# Data on crystals that contain oxygen: volume per atom, band gap and density

Listed here are 6 crystals that contain oxygen together with their volume per atom, band gap and density, which were computed with optB88-vdW using CP2K. The mean atomic mass listed in the table is not a result of the calculations but follows directly from the chemical formula.

```
crystal            volume per atom (Å³)  band gap (eV)  mean atomic mass (u)  density (g/cm³)
Ba2TiPbO6 (Fm-3m)                14.718            1.2                  62.6            7.060
BaTiO3 (R3m)                     13.269            2.4                  46.6            5.837
Sr2MoO4 (I4/mmm)                 14.379            0.0                  47.9            5.530
TiGeO3 (P4mm)                    12.947            1.8                  33.7            4.322
TiO2 (Pbcn)                      10.382            2.6                  26.6            4.258
SiO2 (I4_1/amd)                   8.751            5.9                  20.0            3.800
```

Ordered by volume per atom, the crystals appear in precisely the order they take when ordered by mean atomic mass.